**Comparing work function and density of states near the Fermi level across films with (11-20) faces**

The table lists the work function and density of states near the Fermi level of 13 films with (11-20) faces. All values were calculated with r2SCAN in GPAW. The structures used here come from an earlier relaxation with PBE.

```
crystal           crystal structure                    film  work function (eV)  DOS within 0.2 eV of the Fermi level (states/eV per atom)
Si5C(11-20)                    P3m1                   5.4 Å                 5.0                                                      0.248
ZnCd(11-20)                 WC type                  10.2 Å                 4.0                                                      0.305
BaCaSi4(11-20)                    –  8 Å, Ba at the surface                 2.9                                                      0.311
Ca2P(11-20)                    R-3m                  10.4 Å                 2.9                                                      0.330
MoB2(11-20)                    R-3m                   6.0 Å                 4.8                                                      0.420
TiAl(11-20)                 WC type                   5.8 Å                 3.5                                                      0.522
SrZnAlSi2(11-20)               P3m1                   8.3 Å                 4.1                                                      0.530
YGa2(11-20)                  P6/mmm                  12.7 Å                 4.4                                                      0.544
NbN(11-20)                  WC type                   5.9 Å                 4.1                                                      0.586
HfGa(11-20)                 WC type                  10.9 Å                 3.2                                                      0.719
TiTaSi2(11-20)                 R-3m                   5.4 Å                 4.5                                                      0.813
TaVC(11-20)                    P3m1                   6.1 Å                 3.6                                                      0.900
CaAlSi(11-20)                 P-6m2                   4.2 Å                 3.8                                                      0.975
```

The 3 crystals that contain calcium have a mean work function of 3.2 eV. For the rest, the mean is 4.1 eV. Looking at the work function and the density of states near the Fermi level together, we find no clear relation between them.